The table lists the Fermi velocity, elastic constant C12 and mean nearest-neighbour distance of 6 crystals that contain thorium, which we calculate with PBEsol in the unnamed plane-wave code.

```
crystal,structure,mean Fermi velocity (×10⁵ m/s),C12 (GPa),mean nearest-neighbour distance (Å)
ThCu2,P6/mmm,4.157,96.7,2.6802
ThDy,CsCl type,1.492,62.5,3.3760
ThN,rock salt,7.290,106.3,2.5623
ThAg2,P6/mmm,4.276,83.8,2.9287
ThGd,CsCl type,3.171,66.0,3.4027
ThNi2,P6/mmm,2.868,167.0,2.5573
```

Where the mean nearest-neighbour distance is larger, the elastic constant C12 is usually lower. ThGd and ThDy run against this tendency: ThGd has the larger mean nearest-neighbour distance of the two (3.4027 Å against 3.3760 Å), yet its elastic constant C12, 66.0 GPa, is higher than that of ThDy, 62.5 GPa.

ThNi2 shows the highest elastic constant C12 in the table (167.0 GPa), while ThDy shows the lowest (62.5 GPa). ThN and ThNi2 have nearly the same mean nearest-neighbour distance (2.5623 Å and 2.5573 Å) but clearly different values of the elastic constant C12 (106.3 GPa and 167.0 GPa).